### Properties of crystals of space group P-4m2: densities of states near the Fermi level

Calculations with LDA in GPAW supplied the densities of states near the Fermi level shown below for 16 crystals of space group P-4m2. All structures used here had first been relaxed with PBE. Unlike the other columns, the mean atomic mass comes from the formula rather than from the calculations. Calculations of this kind do not show whether all of these crystals can be made, and some exist only on paper.

```
crystal      DOS within 0.2 eV of the Fermi level (states/eV per atom)  mean atomic mass (u)
BiSbO4                                                            0.28                 65.79
La2MnCoSi2                                                        0.99                 74.64
Fe2CuAuAs2                                                        0.95                 87.01
GePb3                                                             0.33                173.56
CuAgH2O2                                                          0.18                 34.24
MnFeCo3Ni3                                                        1.28                 57.96
CuHgH2O2                                                          0.18                 49.69
Li2MnCoAs2                                                        0.73                 46.27
InCuH2O2                                                          0.12                 35.40
Fe2CuAuBi2                                                        1.05                131.69
SnPb3                                                             0.26                185.08
Pb3C                                                              0.56                158.40
Li2FeTe2                                                          0.97                 64.98
HfNbO4                                                            0.65                 55.90
Hf2CoPt3Si4                                                       0.63                111.35
ZrNbO4                                                            0.64                 41.35
```

Of the crystals listed, MnFeCo3Ni3 has the highest density of states near the Fermi level, at 1.28 states/eV per atom, and InCuH2O2 the lowest, at 0.12 states/eV per atom. The values give no sign of a systematic link between the mean atomic mass and the density of states near the Fermi level. BiSbO4 and Li2FeTe2 have almost the same mean atomic mass (65.79 u and 64.98 u), but their densities of states near the Fermi level differ clearly: 0.28 states/eV per atom against 0.97 states/eV per atom.